# Results for crystals that contain aluminium: volume per atom, density and minimum direct gap

The table lists the volume per atom, density and minimum direct gap of 10 crystals that contain aluminium, calculated with PBE+D3 in Quantum ESPRESSO 7.5. Of the quantities shown, the mean atomic mass is the one set by the formula alone.

| crystal | structure | mean atomic mass (u) | volume per atom (Å³) | density (g/cm³) | minimum direct gap (eV) |
|---|---|---|---|---|---|
| Al2O3 | R-3c | 20.4 | 8.686 | 3.899 | 5.96 |
| AlN | P6_3/mmc | 20.5 | 9.844 | 3.457 | 3.36 |
| AlCuO2 | P6_3/mmc | 30.6 | 10.050 | 5.061 | 2.51 |
| AlB3N4 | Pmm2 | 14.4 | 10.372 | 2.310 | 2.85 |
| Al2GaN3 | P3m1 | 27.6 | 10.874 | 4.217 | 2.95 |
| LaAl2BiO6 | I-42m | 49.8 | 10.949 | 7.550 | 2.64 |
| AlB3P4 | Pmm2 | 22.9 | 17.980 | 2.116 | 0.71 |
| AlB3As4 | Pmm2 | 44.9 | 20.164 | 3.696 | 0.63 |
| Al4Se3S | P3m1 | 47.1 | 24.346 | 3.213 | 2.12 |
| Al4Te2SeS | P3m1 | 59.3 | 27.387 | 3.594 | 1.29 |

Al4Te2SeS has the largest volume per atom, 27.387 Å³, while Al2O3 has the smallest, 8.686 Å³. Crystals with a larger minimum direct gap mostly have a smaller volume per atom. Al2GaN3 and AlCuO2 run against this tendency: Al2GaN3 has the larger minimum direct gap (2.95 eV against 2.51 eV), yet its volume per atom is larger, 10.874 Å³ against 10.050 Å³. Of the crystals listed, 3 contain oxygen. Their mean volume per atom is 9.895 Å³, while that of the others is 17.281 Å³.